The band gap, electron affinity and ionisation energy shown here for 11 films that contain cadmium were obtained by calculation, with PBEsol as the method and GPAW 26.7.0 as the program.

```
crystal,crystal structure,film,band gap (eV),electron affinity (eV),ionisation energy (eV)
MgZn2CdO4(010),–,"11 Å, Cd at the surface",0.646,4.52,5.167
CdS(110),–,"10 Å, S at the surface",1.520,4.43,5.951
CdTe(110),zinc blende,13.9 Å,1.220,4.02,5.239
MgZnCd2S4(11-20),P3m1,8.0 Å,2.212,3.95,6.157
CaCd2Sb2(10-11),P-3m1,10.6 Å,0.469,3.90,4.365
ZnCd2Te3(010),Imm2,13.5 Å,1.282,3.88,5.163
Cd3HgTe4(010),Cm,4.6 Å,2.065,3.40,5.465
NaLaCd4P4(100),P2/m,7.0 Å,0.991,3.36,4.351
Mg2CdO3(010),Immm,4.4 Å,1.768,3.33,5.097
SrCd2Sb2(11-20),–,"9 Å, Sb at the surface",0.674,3.31,3.981
Li2CdSiO4(100),C2/m,19.2 Å,2.029,0.59,2.616
```

The electron affinity spans from 0.59 eV for Li2CdSiO4(100) up to 4.52 eV for MgZn2CdO4(010). On the whole, crystals with a larger electron affinity also have a higher ionisation energy, though the pattern is not without exceptions.

MgZn2CdO4(010) does not fit this tendency: its electron affinity is larger than that of MgZnCd2S4(11-20) (4.52 eV against 3.95 eV), yet its ionisation energy is lower (5.167 eV against 6.157 eV). The 3 crystals that contain oxygen have a mean electron affinity of 2.81 eV, the others one of 3.78 eV. Compare MgZnCd2S4(11-20) with CaCd2Sb2(10-11). The electron affinity is almost equal (3.95 eV against 3.90 eV), while the ionisation energy is 6.157 eV for the one and 4.365 eV for the other.